Minimum direct gap and ionisation energy of single layers

Here 17 single layers are set side by side by their minimum direct gap and ionisation energy. Every value was computed with HSE06@PBE using GPAW. These calculations started from structures already relaxed with PBEsol.

\begin{tabular}{lrr}
\hline
crystal & minimum direct gap (eV) & ionisation energy (eV) \\
\hline
GeSnSe4 & 0.89 & 6.14 \\
SrBiSe2F & 0.98 & 5.32 \\
Bi4Te3S3 & 1.16 & 5.66 \\
Zr3HfSe6S2 & 1.26 & 6.06 \\
BP & 1.36 & 5.34 \\
AlBAs2 & 2.20 & 5.43 \\
PdPtSe2S2 & 2.30 & 5.97 \\
PbPSe3 & 2.44 & 5.90 \\
WMoO4 & 2.56 & 6.85 \\
PdSeO3 & 3.01 & 6.45 \\
ZnSeO4 & 3.67 & 9.41 \\
CdH2O2 & 3.86 & 5.69 \\
ZnGeCl6 & 4.05 & 8.71 \\
AlBN2 & 4.64 & 6.28 \\
ZnBr2 & 4.99 & 7.77 \\
MgBr2 & 6.07 & 8.13 \\
ZnCdF4 & 6.38 & 10.71 \\
\hline
\end{tabular}

At one end of the range stands ZnCdF4, whose ionisation energy of 10.71 eV is the highest here. At the other end is SrBiSe2F, with 5.32 eV. There is a general trend linking the two properties. Crystals whose ionisation energy is higher mostly have a minimum direct gap that is larger too. GeSnSe4 and AlBAs2 go against the tendency: GeSnSe4 has the higher ionisation energy of the two (6.14 eV against 5.43 eV), while its minimum direct gap is smaller (0.89 eV against 2.20 eV). Although Bi4Te3S3 and CdH2O2 share almost the same ionisation energy, namely 5.66 eV and 5.69 eV, they differ markedly in minimum direct gap, with 1.16 eV and 3.86 eV.